## Crystals of space group Cm that contain antimony: mean nearest-neighbour distance and density

Below are the mean nearest-neighbour distance and density for 7 crystals of space group Cm that contain antimony, calculated with PBE as implemented in CP2K. The mean atomic mass in the table is not a calculated result but follows directly from the formula. As is usual for PBE, the volumes are likely slightly too large and the densities therefore slightly too low.

| crystal | mean nearest-neighbour distance (Å) | mean atomic mass (u) | density (g/cm³) |
|---|---|---|---|
| Al3In2Sb2P3 | 2.4959 | 65 | 4.03 |
| Al3In3SbAs2P3 | 2.4791 | 66 | 4.19 |
| Al3In2Sb2As3 | 2.5741 | 78 | 4.52 |
| Ga2In2SbP3 | 2.4870 | 73 | 4.68 |
| AlGaIn2Sb4 | 2.7468 | 102 | 5.05 |
| Al3In2Sb2N3 | 2.1236 | 60 | 5.15 |
| Ba4Zn2BiSb3 | 3.0737 | 125 | 5.50 |

Of all the entries, Ba4Zn2BiSb3 shows the largest mean nearest-neighbour distance (3.0737 Å) and Al3In2Sb2N3 the smallest (2.1236 Å). There is a general tendency for the mean atomic mass to be higher where the mean nearest-neighbour distance is larger, with some exceptions. One pair that goes against the trend is Al3In2Sb2P3 and Al3In3SbAs2P3. The mean nearest-neighbour distance is 2.4959 Å for Al3In2Sb2P3 and 2.4791 Å for Al3In3SbAs2P3, while the mean atomic mass is 65 u and 66 u, so the mean atomic mass of Al3In2Sb2P3 is lower despite its larger mean nearest-neighbour distance.